Computed values for crystals that contain yttrium: minimum direct gaps

For 11 crystals that contain yttrium, the minimum direct gaps were calculated with G0W0@PBE using VASP, and the results are collected in the following table. All structures had first been relaxed using PBE, and these calculations start from the relaxed geometries. The column for mean atomic mass comes from the chemical formula alone and not from the calculations.

```
crystal          structure  mean atomic mass (u)  minimum direct gap (eV)
Y2SiGeO7                Cm                  35.5                      6.5
Y2O3                 P-3m1                  45.2                      5.8
CaYGaO4               I4mm                  37.5                      5.8
YGaO3                 R-3c                  41.3                      5.4
LaYAl2O6             P-3m1                  37.8                      5.3
YAlO3     cubic perovskite                  32.8                      5.2
LaYAl2O6            P4/mmm                  37.8                      4.7
YTaO4                P-4m2                  55.6                      4.0
YCuO2             P6_3/mmc                  46.1                      3.8
Y2SeO2               P-3m1                  57.8                      3.7
YInN2                 R-3m                  57.9                      2.3
```

The minimum direct gap ranges from 2.3 eV for YInN2 to 6.5 eV for Y2SiGeO7. In general, the mean atomic mass is lower where the minimum direct gap is larger, with some exceptions. A case that does not fit is that of Y2O3 and YAlO3. The minimum direct gap is 5.8 eV for Y2O3 and 5.2 eV for YAlO3, and the mean atomic mass is 45.2 u and 32.8 u, so the crystal with the larger minimum direct gap here has the higher mean atomic mass.